### Comparing crystals of space group R-3m by density of states near the Fermi level, density and volume per atom

The following table holds results for 11 crystals of space group R-3m, namely their density of states near the Fermi level, density and volume per atom. These were computed with r2SCAN in the unnamed code. No calculation is involved in the mean atomic mass, which is obtained from the formula.

\begin{tabular}{lrrrr}
\hline
crystal & mean atomic mass (u) & DOS within 0.2 eV of the Fermi level (states/eV per atom) & density (g/cm³) & volume per atom (Å³) \\
\hline
ZnBe6Ni & 22.3 & 0.2 & 4.2 & 8.86 \\
ZrTiC2 & 40.8 & 0.1 & 5.8 & 11.62 \\
Hf2Ti2C3N & 62.8 & 0.2 & 9.3 & 11.16 \\
CoAg & 83.4 & 0.5 & 9.6 & 14.36 \\
CuPd & 85.0 & 0.4 & 10.6 & 13.37 \\
AgPd & 107.1 & 0.4 & 11.2 & 15.95 \\
KDyTe2 & 114.2 & 1.2 & 5.3 & 35.91 \\
In & 114.8 & 0.5 & 7.2 & 26.31 \\
PdPt & 150.8 & 1.8 & 16.6 & 15.06 \\
Pt4B & 158.2 & 0.6 & 18.6 & 14.12 \\
Pt & 195.1 & 1.7 & 21.1 & 15.37 \\
\hline
\end{tabular}

The highest density of states near the Fermi level in the table belongs to PdPt (1.8 states/eV per atom), and the lowest to ZrTiC2 (0.1 states/eV per atom). As a general tendency, the density of states near the Fermi level and the mean atomic mass rise together: crystals whose density of states near the Fermi level is higher usually have a higher mean atomic mass. One exception is CoAg compared with AgPd: its density of states near the Fermi level is higher, 0.5 states/eV per atom against 0.4 states/eV per atom, but its mean atomic mass of 83.4 u is lower than the 107.1 u of AgPd. The 3 crystals that contain platinum have a mean density of states near the Fermi level of 1.4 states/eV per atom, against 0.4 states/eV per atom for the rest.